### Crystals of three elements compared by electronic permittivity, band gap and volume per atom

None of the numbers in this table were measured. They are the electronic permittivity, band gap and volume per atom of 9 crystals of three elements, computed with GAM in VASP.

| crystal | structure | electronic relative permittivity | band gap (eV) | volume per atom (Å³) |
|---|---|---|---|---|
| CuPN2 | I-42d | 5.86 | 2.2 | 10.0 |
| NaPN2 | I-42d | 3.91 | 4.9 | 11.0 |
| AgPN2 | I-42d | 5.54 | 2.1 | 11.5 |
| AlAgO2 | P6_3/mmc | 5.29 | 1.5 | 11.7 |
| AlCuS2 | P6_3/mmc | 6.12 | 1.9 | 19.0 |
| Mg6Se5S | C2/m | 6.23 | 1.9 | 20.9 |
| SrCa2S3 | P-3m1 | 4.46 | 2.7 | 25.2 |
| SrCa2Se3 | P-3m1 | 5.22 | 2.3 | 29.1 |
| SrCa2Te3 | P-3m1 | 6.11 | 1.8 | 36.2 |

Of all the crystals in the table, Mg6Se5S has the highest electronic permittivity, at 6.23, and NaPN2 has the lowest, at 3.91. The electronic permittivity and the band gap are broadly linked in an inverse way, in that crystals with a higher electronic permittivity mostly show a smaller band gap. Compare AlCuS2 and AlAgO2: the electronic permittivity is higher for AlCuS2 (6.12, against 5.29), while the band gap is larger (1.9 eV, against 1.5 eV). Consider SrCa2S3 4.46, SrCa2Se3 5.22, SrCa2Te3 6.11. As one element is replaced by the next heavier member of its group, the electronic permittivity increases each time.